### Table of volume per atom and formation energy for crystals that contain barium

For 8 crystals that contain barium, we calculated the volume per atom and formation energy with SevenNet-l3i5 in SevenNet 0.13.0, and the results are listed in the table. Unlike the other columns, the mean atomic mass needs no calculation, since the formula alone fixes it.

```
crystal     structure  volume per atom (Å³)  formation energy (eV/atom)  mean atomic mass (u)
BaSn             Cmcm                  40.7                     −0.7288                 128.0
BaSrHf2S6       P-6m2                  25.2                     −1.7530                  77.4
Ba4CaO5          I4/m                  20.5                     −2.5370                  66.9
BaLaAgTeO6      F-43m                  15.0                     −1.7969                  60.8
BaSrZrHfO6       P2/m                  14.7                     −3.2942                  59.1
BaTiS3       P6_3/mmc                  23.5                     −1.6795                  56.3
Ba3Zr2TiO9      P-3m1                  14.6                     −3.1819                  52.4
Ba2SrZr3O9       Amm2                  15.2                     −3.2189                  52.0
```

- Of all the crystals listed, BaSn has the largest volume per atom (40.7 Å³) and Ba3Zr2TiO9 the smallest (14.6 Å³).
- You will see that formation energy and volume per atom tend to rise together: where the formation energy is higher, the volume per atom is mostly larger as well.
- The tendency does not hold everywhere. Take BaLaAgTeO6 and Ba4CaO5: BaLaAgTeO6 has the higher formation energy, −1.7969 eV/atom against −2.5370 eV/atom, but its volume per atom of 15.0 Å³ is smaller than the 20.5 Å³ of Ba4CaO5.
- If we split the table, the 5 crystals that contain oxygen average 16.0 Å³ in volume per atom, and the rest average 29.8 Å³.